A comparison of formation energy, band gap, mean nearest-neighbour distance and density across crystals of space group C222_1

Listed below are the formation energy, band gap, mean nearest-neighbour distance and density of 10 crystals of space group C222_1, each of them calculated at the PBE level with Quantum ESPRESSO 7.5.

```
crystal	formation energy (eV/atom)	band gap (eV)	mean nearest-neighbour distance (Å)	density (g/cm³)
Si2Ge3Pb	0.16	0.0	2.487	5.31
Ti3MoN2	-1.08	0.0	2.032	5.91
AlGaBSb3	0.09	0.5	2.445	5.13
AlGaBAs3	-0.18	1.1	2.246	4.61
AlGaBP3	-0.37	1.2	2.134	3.21
AlGaBN3	-0.82	3.0	1.716	4.51
Li2AlGaO4	-2.35	3.9	1.835	3.25
SiGeO4	-2.15	4.2	1.656	2.99
GaPO4	-2.10	4.4	1.598	3.07
SiCO4	-1.80	6.4	1.433	2.73
```

On the whole, crystals with a larger band gap tend to have a smaller mean nearest-neighbour distance, although the tendency is not without exceptions. An exception can be seen in AlGaBAs3 compared with Ti3MoN2, since AlGaBAs3 has a larger band gap (1.1 eV as opposed to 0.0 eV) but a larger mean nearest-neighbour distance (2.246 Å as opposed to 2.032 Å). Within this set, Si2Ge3Pb has the largest mean nearest-neighbour distance, at 2.487 Å, whereas SiCO4 has the smallest mean nearest-neighbour distance, at 1.433 Å.